## Table of maximum shift of a host atom, defect formation energy and outward shift of the neighbours for point defects in crystals that contain bromine

Here we collect 6 point defects in crystals that contain bromine. For each, the maximum shift of a host atom, defect formation energy and outward shift of the neighbours were calculated with PBEsol, using CP2K.

| crystal | crystal structure | defect | max. shift of a host atom (Å) | defect formation energy (eV) | mean outward shift of neighbours (Å) |
|---|---|---|---|---|---|
| CsRbGe2Br6 | Pm | Ge vacancy (site 2 of 2), cell of 29 atoms | 1.75 | 2.0 | -0.23 |
| K2AuBr4 | P4/mmm | Br vacancy, cell of 27 atoms | 0.34 | 1.4 | -0.03 |
| RbKIBr | P4/mmm | Br vacancy, cell of 31 atoms | 0.23 | 4.0 | 0.10 |
| LiAlBr4 | Cmmm | Li vacancy, cell of 47 atoms | 0.15 | 3.4 | -0.07 |
| Bi2BrClO2 | – | Br vacancy, sheet, cell of 23 atoms | 0.06 | 2.9 | 0.00 |
| CsBr | rock salt | Br vacancy, cell of 31 atoms | 0.04 | 4.2 | 0.04 |

Among these crystals, the Br vacancy in CsBr has the highest defect formation energy, at 4.2 eV, and the Br vacancy in K2AuBr4 the lowest defect formation energy, at 1.4 eV. Crystals with a larger maximum shift of a host atom mostly have a lower defect formation energy, although this is a tendency rather than a strict rule. Compare the Br vacancy in RbKIBr with the Br vacancy in Bi2BrClO2. Although the maximum shift of a host atom of the Br vacancy in RbKIBr (0.23 Å) is larger than that of the Br vacancy in Bi2BrClO2 (0.06 Å), the defect formation energy of the Br vacancy in RbKIBr (4.0 eV) is higher than that of the Br vacancy in Bi2BrClO2 (2.9 eV). All defects considered here are neutral. Their energies are given for atoms exchanged with the pure elements.